**Debye temperature and volume per atom for a set of crystals of four elements**

Shown below are 10 crystals of four elements with their Debye temperature and volume per atom. All values were calculated with PET-OMat-S using UPET.

```
crystal	elastic Debye temperature (K)	volume per atom (Å³)
HfWMo2N4 (P2/m)	602	10.53
Ta2NbCN2 (P-6m2)	590	11.19
Ta3Nb2VN6 (P31m)	586	11.34
Al3CoNiCu (P3m1)	468	12.26
AlGa2AsN2 (Imm2)	484	14.70
CoCuPdSn (P3m1)	158	16.74
GeSnAsP (Cm)	264	22.00
Al7Sb2As2P3 (R3m)	377	24.06
NaLiGa2Se4 (C222_1)	187	26.99
Al3InSb3As (Cm)	259	29.81
```

- The highest Debye temperature in the table belongs to HfWMo2N4 (602 K), the lowest to CoCuPdSn (158 K).
- As a rule, a higher Debye temperature goes with a smaller volume per atom, though the pattern is not strict.
- One counterexample is Al7Sb2As2P3, whose Debye temperature of 377 K is higher than that of CoCuPdSn (158 K), although its volume per atom, 24.06 Å³, is larger than the 16.74 Å³ of CoCuPdSn.
- The 4 crystals that contain nitrogen have a mean Debye temperature of 566 K, compared with 286 K for the others.